What follows are the calculated defect formation energy, maximum shift of a host atom and outward shift of the neighbours of 15 titanium vacancies. The method was MACE-MPA-0, and the program was MACE.

```
crystal    crystal structure                                                                  defect  defect formation energy (eV)  max. shift of a host atom (Å)  mean outward shift of neighbours (Å)
Ti4H5                  P-42m                                            Ti vacancy, cell of 35 atoms                           1.6                            0.2                                 −0.07
TiSi2                   Fddd                                            Ti vacancy, cell of 35 atoms                           1.8                            0.1                                 −0.05
TiTaAl4                 Imma                                            Ti vacancy, cell of 23 atoms                           1.9                            0.1                                 −0.02
YTiSi                 P4/nmm                                            Ti vacancy, cell of 23 atoms                           2.0                            0.1                                 −0.02
TiTaNb2N4               P3m1  Ti vacancy, +1.5% biaxial strain in the (0001) plane, cell of 31 atoms                           2.9                            0.1                                  0.05
TiNbN2                 P-6m2                                            Ti vacancy, cell of 35 atoms                           3.3                            0.1                                  0.06
HfTi3CN3              P4/mmm                              Ti vacancy (next to 6 N), cell of 31 atoms                           3.4                            0.1                                  0.10
ZrHfTi4N6               C2/m                              Ti vacancy (site 1 of 2), cell of 23 atoms                           3.4                            0.1                                  0.07
HfTi4N5                 R-3m                              Ti vacancy (site 1 of 2), cell of 39 atoms                           3.5                            0.1                                  0.06
ZrTiCN                   R3m                                            Ti vacancy, cell of 27 atoms                           5.6                            0.2                                  0.14
TiSiC2                  P3m1                              Ti vacancy (site 1 of 3), cell of 35 atoms                           6.1                            0.4                                  0.34
TiTaC2                  R-3m                                            Ti vacancy, cell of 27 atoms                           6.1                            0.1                                  0.08
TiC                rock salt                                            Ti vacancy, cell of 31 atoms                           7.6                            0.1                                  0.07
ZrHf2TiO8                I-4                                            Ti vacancy, cell of 47 atoms                          14.3                            0.6                                  0.58
HfTiO4                Pmn2_1                                            Ti vacancy, cell of 23 atoms                          14.9                            1.2                                  0.43
```

Look down the table, and a pattern appears. A higher defect formation energy generally goes with a larger outward shift of the neighbours. The Ti vacancy in TiC and the Ti vacancy in ZrTiCN go against this tendency. The Ti vacancy in TiC has the higher defect formation energy, 7.6 eV against 5.6 eV. Yet its outward shift of the neighbours is smaller, 0.07 Å against 0.14 Å. The defects carry no charge. Their energies refer to atoms exchanged with the pure elements.